**Calculated volume per atom, formation energy and net spin moment per atom of crystals that contain manganese**

This table gives volume per atom, formation energy and net spin moment per atom for 13 crystals that contain manganese. They were computed in VASP at the PBE+U level.

| crystal | structure | volume per atom (Å³) | formation energy (eV/atom) | net moment per atom (μB) |
|---|---|---|---|---|
| MnNi3Ag4O8 | R-3m | 11.21 | -0.91 | 0.44 |
| Mn3Ni4PbO12 | Im-3 | 10.22 | -1.36 | 0.76 |
| NaLiMn2O3 | P2_12_12_1 | 12.74 | -1.89 | 0.00 |
| Mn9Zn3O16 | C2 | 11.43 | -2.00 | 0.18 |
| LiMn3Cr4O12 | Im-3 | 10.19 | -2.10 | 1.10 |
| V4Mn3CuO12 | R-3 | 10.43 | -2.12 | 0.90 |
| NbVMnO6 | R3 | 13.19 | -2.42 | 0.18 |
| SrCa3Mn4O12 | Pm | 11.06 | -2.49 | 0.60 |
| Sr3MnCr2O9 | P6_3/mmc | 11.98 | -2.55 | 0.00 |
| Rb2MnOF4 | Cmcm | 18.82 | -2.60 | 0.00 |
| CsTa3Mn2O10 | P4/mmm | 14.93 | -2.80 | 0.62 |
| CaLiMnF6 | Cc | 12.94 | -3.38 | 0.44 |
| NaLaMn2F8 | I422 | 14.16 | -3.45 | 0.00 |

Averaged over the 3 crystals that contain fluorine, the net spin moment per atom is 0.15 μB. For the rest it is 0.48 μB. Where the net spin moment per atom is larger, the volume per atom is mostly smaller. CsTa3Mn2O10 and Sr3MnCr2O9 go against this tendency. The net spin moment per atom of CsTa3Mn2O10 is larger (0.62 μB against 0.00 μB), yet its volume per atom is larger: 14.93 Å³ against 11.98 Å³.